A table of effective electron mass and effective hole mass for crystals of four elements

The effective electron mass and effective hole mass shown for these 7 crystals of four elements are calculated values, obtained with rev-vdW-DF2 in CP2K. The atomic positions and cell shapes were taken from PBEsol relaxations done beforehand. No calculation is behind the mean atomic mass. The formula of each crystal determines it.

| crystal | structure | electron mass (mₑ) | hole mass (mₑ) | mean atomic mass (u) |
|---|---|---|---|---|
| YSc2AlN4 | P1 | 0.27 | 0.60 | 32.73 |
| GaInTl2Se4 | I-42m | 0.39 | 0.45 | 113.65 |
| CaHfAl2O6 | P4/mmm | 0.56 | 0.82 | 36.85 |
| Mg2Pb3SeS4 | Imm2 | 0.28 | 0.39 | 87.74 |
| Sc2AlGa2N5 | R3m | 0.36 | 0.67 | 32.64 |
| ZrSi4GeN8 | Pm | 0.76 | 1.27 | 27.73 |
| Sn4P4I3Br | Cm | 0.46 | 0.62 | 88.28 |

Across the table, effective hole masses run from 0.39 mₑ for Mg2Pb3SeS4 to 1.27 mₑ for ZrSi4GeN8. Sorting the table by effective electron mass reveals a broad trend: crystals with a larger effective electron mass mostly have a larger effective hole mass too. One pair that goes against it is GaInTl2Se4 and YSc2AlN4. Although GaInTl2Se4 has the larger effective electron mass, 0.39 mₑ compared with 0.27 mₑ, its effective hole mass of 0.45 mₑ is smaller than the 0.60 mₑ of YSc2AlN4. A mean effective hole mass of 0.85 mₑ for the 3 crystals that contain nitrogen stands against 0.57 mₑ for all the others.